## A table of formation energy, volume per atom, Debye temperature and elastic constant C13 for crystals of four elements

The table below lists the formation energy, volume per atom, Debye temperature and elastic constant C13 of 13 crystals of four elements. All values were calculated with PET-MAD-S 1.6 using UPET.

| crystal | structure | formation energy (eV/atom) | volume per atom (Å³) | elastic Debye temperature (K) | C13 (GPa) |
|---|---|---|---|---|---|
| Zn5TeSe2S2 | I-4m2 | -0.85 | 22.5 | 291.75 | 50 |
| Zr10AlGaSi6 | P-31m | -0.79 | 18.5 | 448.35 | 64 |
| In2CuAsS2 | I-4m2 | -0.54 | 23.5 | 263.82 | 52 |
| Al2GaAs2P | I-4m2 | -0.59 | 22.1 | 390.88 | 51 |
| TaNb4VN6 | P-62m | -1.35 | 10.6 | 714.42 | 115 |
| Zn2GaPN4 | I-4 | -0.63 | 10.6 | 658.65 | 149 |
| Al4Sb2AsP | P-42m | -0.41 | 25.4 | 340.91 | 45 |
| Mg6TeSeS4 | P3m1 | -1.51 | 24.9 | 305.64 | 33 |
| Be2Cd2Te3Se | R3m | -0.54 | 27.0 | 228.01 | 29 |
| KSr2AsI2 | P-6m2 | -1.69 | 38.1 | 167.17 | 12 |
| Mg3Pb5SeS7 | R3m | -1.01 | 23.5 | 265.49 | 44 |
| Ca3Hf3Ge2C2 | P-4m2 | -0.35 | 19.5 | 362.47 | 44 |
| TiNb2CN2 | I4/mmm | -1.24 | 10.7 | 637.29 | 98 |

There is a tendency in the table for the Debye temperature to be lower where the volume per atom is larger. Al4Sb2AsP and In2CuAsS2 are one example that goes against this tendency. Al4Sb2AsP has the larger volume per atom (25.4 Å³ against 23.5 Å³), but its Debye temperature is higher: 340.91 K against 263.82 K. The 3 crystals that contain nitrogen have a mean Debye temperature of 670.12 K, while the others average 306.45 K. Among the crystals in the table, TaNb4VN6 has the highest Debye temperature (714.42 K), and KSr2AsI2 has the lowest Debye temperature (167.17 K). Not every crystal in this list has necessarily been made, and calculations like these cannot show whether it can be. Some exist only on paper.